**Results for crystals that contain aluminium: density and volume per atom**

The table lists the density and volume per atom of 10 crystals that contain aluminium, calculated with CHGNet 0.3.0+D3(BJ) in the chgnet package. The column of mean atomic mass follows from the chemical formula and was not calculated.

```
crystal      structure  density (g/cm³)  mean atomic mass (u)  volume per atom (Å³)
LiAlO2            R-3m            3.409                  16.5                  8.03
AlN          rock salt            4.181                  20.5                  8.14
LaAl2BiO6          R32            7.605                  49.8                 10.87
Sc3AlIn2N6        C2/m            5.904                  39.6                 11.15
Sr2NbAlO6       P4/mmm            5.299                  39.1                 12.26
AlPO4           P3_121            2.634                  20.3                 12.81
YAl2In2N5           Cm            5.326                  44.3                 13.80
AlCuS2          Pmn2_1            3.570                  38.7                 17.98
Al2GaAsP2         P3m1            3.445                  43.4                 20.93
AlGa3In2As6       P31m            5.165                  76.3                 24.52
```

On the whole, a higher density goes with a higher mean atomic mass. Sc3AlIn2N6 and AlGa3In2As6 depart from this pattern. The density is higher for Sc3AlIn2N6 (5.904 g/cm³) than for AlGa3In2As6 (5.165 g/cm³), yet the mean atomic mass of Sc3AlIn2N6, at 39.6 u, is lower than the 76.3 u found for AlGa3In2As6. That AlGa3In2As6 is less dense than Sc3AlIn2N6 although its atoms are heavier is explained by the space they occupy. Each atom of AlGa3In2As6 takes 24.52 Å³, each atom of Sc3AlIn2N6 only 11.15 Å³.